Table of density of states near the Fermi level and maximum atomic spin moment for films that contain vanadium

The table below lists the density of states near the Fermi level and maximum atomic spin moment of 9 films that contain vanadium, all calculated with PBEsol in SIESTA.

```
crystal         crystal structure                   film  DOS within 0.2 eV of the Fermi level (states/eV per atom)  max. spin moment of an atom (μB)
HfVO4(010)                   Cmmm                  9.9 Å                                                      0.375                               1.3
VO2(100)                   rutile                  4.5 Å                                                      0.382                               1.0
TiVO4(100)                  I-4m2                  7.5 Å                                                      0.397                               1.0
ZrVSe4(010)                    Pc                 12.6 Å                                                      0.421                               1.6
V2Te2S(11-20)               P-6m2                  7.5 Å                                                      0.515                               1.2
TaVN2(11-20)                P-6m2                  4.3 Å                                                      0.674                               0.9
VMo2Si5Ge(010)                 Cm                  6.8 Å                                                      0.700                               1.2
VNi2S2(10-11)                   –  8 Å, V at the surface                                                      0.846                               2.0
VFe(110)                CsCl type                  8.0 Å                                                      1.024                               0.6
```

The density of states near the Fermi level does not follow the maximum atomic spin moment in any evident way here. Of all the entries, VFe(110) shows the smallest maximum atomic spin moment and VNi2S2(10-11) the largest, with values of 0.6 μB and 2.0 μB respectively.